# Maximum shift of a host atom and outward shift of the neighbours in point defects in crystals that contain molybdenum

Below are maximum shift of a host atom and outward shift of the neighbours for 10 point defects in crystals that contain molybdenum. The values come from r2SCAN calculations run in VASP 6.6.1.

```
crystal   crystal structure                                             defect  max. shift of a host atom (Å)  mean outward shift of neighbours (Å)
Re3MoO12             P4/mmm  Mo-on-Re antisite (site 2 of 2), cell of 32 atoms                           0.02                                  0.02
MoN                P6_3/mmc         Mo vacancy (site 2 of 2), cell of 31 atoms                           0.10                                  0.01
MoSi2                P6_222                       Mo vacancy, cell of 26 atoms                           0.11                                 -0.05
TiMoN2                 P3m1         Mo vacancy (site 2 of 2), cell of 31 atoms                           0.15                                  0.04
MoB2                 P6/mmm                        B vacancy, cell of 23 atoms                           0.10                                 -0.02
Al10WMo                P312         Al vacancy (site 4 of 5), cell of 35 atoms                           0.12                                 -0.03
MoSi4C5                P3m1          C vacancy (site 4 of 5), cell of 39 atoms                           0.65                                  0.20
WMo3Si8                C2/m         Si vacancy (site 2 of 4), cell of 35 atoms                           0.10                                 -0.01
TaMoN2             P6_3/mmc                Ta-on-Mo antisite, cell of 32 atoms                           0.02                                  0.00
Ti3Al8Mo               Imm2  Ti-on-Al antisite (site 1 of 8), cell of 24 atoms                           0.03                                  0.00
```

Sorting by maximum shift of a host atom does not bring out any clear order in outward shift of the neighbours. Of the crystals listed, 3 contain silicon. For them the maximum shift of a host atom averages 0.29 Å. The remaining crystals average 0.08 Å.